## Calculated mean nearest-neighbour distance and formation energy of crystals that contain lead

The values of mean nearest-neighbour distance and formation energy in this table are calculated, not measured. They come from LDA runs in GPAW 26.7.0 for 10 crystals that contain lead. The mean atomic mass needs no calculation. The formula fixes it.

| crystal | structure | mean nearest-neighbour distance (Å) | mean atomic mass (u) | formation energy (eV/atom) |
|---|---|---|---|---|
| CdSnPbCl6 | P312 | 2.6374 | 72 | -1.1869 |
| HgPbTeSe | R3m | 2.7507 | 154 | -0.1209 |
| SiGePb2O8 | C2/m | 1.8674 | 54 | -1.7133 |
| ZrHfPb2O6 | P4/mmm | 2.2122 | 78 | -2.7740 |
| Cs2SnPbI6 | Pmc2_1 | 3.2243 | 135 | -1.3191 |
| AgPb | P4/mmm | 3.0591 | 158 | 0.1100 |
| GePb6C5 | P3m1 | 2.2949 | 115 | 1.3282 |
| SnPb3Te2Se2 | I4/mmm | 3.0643 | 144 | -0.3863 |
| HgPbS2 | R-3m | 2.7728 | 118 | -0.3900 |
| Si5Pb | P-1 | 2.3732 | 58 | 0.2024 |

Crystals with a higher mean atomic mass mostly have a larger mean nearest-neighbour distance as well. The tendency has exceptions. Compare HgPbTeSe with Cs2SnPbI6. The mean atomic mass of HgPbTeSe is higher, at 154 u versus 135 u. Its mean nearest-neighbour distance, at 2.7507 Å versus 3.2243 Å, is smaller all the same. Likewise, ZrHfPb2O6 has a higher mean atomic mass than Si5Pb, at 78 u compared with 58 u. Its mean nearest-neighbour distance of 2.2122 Å is nevertheless smaller than the 2.3732 Å of Si5Pb.